### Table of net spin moments per atom for crystals that contain germanium

This section reports the net spin moments per atom of 13 crystals that contain germanium. The values were calculated with GPAW 26.7.0, using LDA. The crystal structures used here had previously been relaxed with rev-vdW-DF2. No calculation is involved in the mean atomic mass, which is determined by the formula.

```
crystal            mean atomic mass (u)  net moment per atom (μB)
CuGeSn2O4 (Cm)                       55                     0.002
ReGeSe2S2 (P3m1)                     80                     0.102
NiGeP2Se6 (C2)                       67                     0.190
VGe2SbTe5 (P3m1)                    106                     0.226
MnGa2GeTe5 (P3m1)                   101                     0.382
MnIn2GeTe5 (P3m1)                   111                     0.463
Sc2MnGeTe5 (P3m1)                    95                     0.539
Lu2MnGeTe5 (P3m1)                   124                     0.546
MnGeBi2Te5 (P3m1)                   132                     0.553
MnGeCl6 (R3)                         43                     0.625
Mn2Ge2O5 (P-3m1)                     37                     0.631
MnGeSeS (Pm)                         60                     1.178
Mn2Ge2TeSe3 (Pm)                     77                     1.180
```

The net spin moments per atom range from 0.002 μB for CuGeSn2O4 to 1.180 μB for Mn2Ge2TeSe3. For the crystals listed here, the mean atomic mass and the net spin moment per atom appear to be unrelated.

No statement on the synthesis of these crystals is implied by the calculations, and a number of them are hypothetical.